Calculations with vdW-DF-cx in SIESTA provided the formation energy, minimum optical phonon frequency and density of states near the Fermi level of 9 crystals of four elements, which are listed in the table below. The column with the mean atomic mass is derived from the formula and not from any calculation.

| crystal | formation energy (eV/atom) | min. optical phonon at Γ (cm⁻¹) | mean atomic mass (u) | DOS within 0.2 eV of the Fermi level (states/eV per atom) |
|---|---|---|---|---|
| InCuAgRu (Pmmm) | 0.19 | 115 | 96.8 | 0.771 |
| KLuIrO4 (I4mm) | -1.94 | -69 | 67.2 | 0.681 |
| AlCuNCl (R3m) | -0.19 | 49 | 35.0 | 0.468 |
| LiYAgP2 (Pmmm) | -0.73 | 71 | 53.1 | 0.451 |
| InNiCuAg (Pmmm) | 0.06 | 86 | 86.2 | 0.411 |
| InCuAgIr (Pmmm) | 0.07 | 108 | 119.6 | 0.275 |
| InCuAgRh (Pmmm) | -0.10 | 112 | 97.3 | 0.234 |
| ScInGeS (P3m1) | -0.75 | 80 | 66.1 | 0.227 |
| RbSr3AsSe2 (P4/mmm) | -1.44 | 25 | 83.0 | 0.195 |

The highest minimum optical phonon frequency in the table belongs to InCuAgRu (115 cm⁻¹), the lowest to KLuIrO4 (-69 cm⁻¹). For most pairs of crystals, the one with the higher formation energy also has the higher minimum optical phonon frequency. The trend does not hold for AlCuNCl and ScInGeS. Although the formation energy of AlCuNCl is higher, at -0.19 eV/atom compared with -0.75 eV/atom, its minimum optical phonon frequency is lower: 49 cm⁻¹ against 80 cm⁻¹. A mean minimum optical phonon frequency of 100 cm⁻¹ is found for the 5 crystals that contain indium, compared with 19 cm⁻¹ for the rest. A negative entry among the phonon frequencies marks an imaginary frequency. The corresponding structure cannot be stable in this arrangement.